### How films with (110) faces compare in mean nearest-neighbour distance and surface energy

What follows are the calculated mean nearest-neighbour distance and surface energy of 6 films with (110) faces. The method was PET-OMat-S, and the program was UPET.

| crystal | crystal structure | film | mean nearest-neighbour distance (Å) | surface energy (J/m²) |
|---|---|---|---|---|
| Mg2Si(110) | antifluorite | 6.7 Å | 2.7157 | 0.8 |
| Al3CuRu(110) | I4mm | 8.8 Å | 2.5472 | 1.2 |
| HfCo2Si(110) | P4/mmm | 5.9 Å | 2.4440 | 1.4 |
| Hf2Ni3Si4(110) | Cmce | 4.8 Å | 2.3602 | 1.8 |
| Al2RhRu(110) | P4/mmm | 6.3 Å | 2.5703 | 2.0 |
| Fe3NiB2(110) | Fmm2 | 7.2 Å | 2.0259 | 2.5 |

Of all the crystals here, Fe3NiB2(110) has the highest surface energy, at 2.5 J/m². Mg2Si(110) has the lowest, at 0.8 J/m². Crystals with a larger mean nearest-neighbour distance tend to have a lower surface energy.

The tendency does not hold for Al2RhRu(110) and HfCo2Si(110). Of the two, Al2RhRu(110) has the larger mean nearest-neighbour distance, at 2.5703 Å compared with 2.4440 Å. But its surface energy of 2.0 J/m² is higher than the 1.4 J/m² of HfCo2Si(110). Among the crystals, 3 contain silicon. Their mean surface energy is 1.3 J/m², compared with 1.9 J/m² for the others. A similar mean nearest-neighbour distance does not guarantee a similar surface energy. Al3CuRu(110) and Al2RhRu(110) show this, with mean nearest-neighbour distance values of 2.5472 Å and 2.5703 Å but surface energy values of 1.2 J/m² and 2.0 J/m².